### Calculated density and volume per atom for crystals of space group Pm-3m that contain tungsten

Below are density and volume per atom of 10 crystals of space group Pm-3m that contain tungsten. We calculated them with VASP 6.6.1 at the PBE level. The mean atomic mass is not a calculated result. It follows from the formula.

\begin{tabular}{lrrr}
\hline
crystal & density (g/cm³) & mean atomic mass (u) & volume per atom (Å³) \\
\hline
Zr4W & 7.3 & 110 & 25.04 \\
WTe4 & 7.7 & 139 & 29.92 \\
Sr3W4 & 8.1 & 143 & 29.20 \\
W2C3 & 10.7 & 81 & 12.53 \\
Ag4W3 & 10.9 & 140 & 21.43 \\
KRe3W & 11.3 & 156 & 23.03 \\
W3SiGe & 11.9 & 130 & 18.24 \\
InW4 & 12.7 & 170 & 22.23 \\
W3O4 & 12.9 & 88 & 11.30 \\
W3N4 & 13.4 & 87 & 10.79 \\
\hline
\end{tabular}

On the whole, the density is lower in crystals whose volume per atom is larger. An example against the trend: InW4 has a volume per atom of 22.23 Å³, W2C3 one of 12.53 Å³. The density of InW4 is 12.7 g/cm³, which is higher than 10.7 g/cm³ for W2C3. Density is the mean atomic mass divided by the volume per atom. For InW4, the volume per atom is larger than for W2C3. But the mean atomic mass is also larger: 170 u against 81 u. That difference in mass is why InW4 ends up denser. WTe4 has the largest volume per atom here (29.92 Å³). W3N4 has the smallest (10.79 Å³).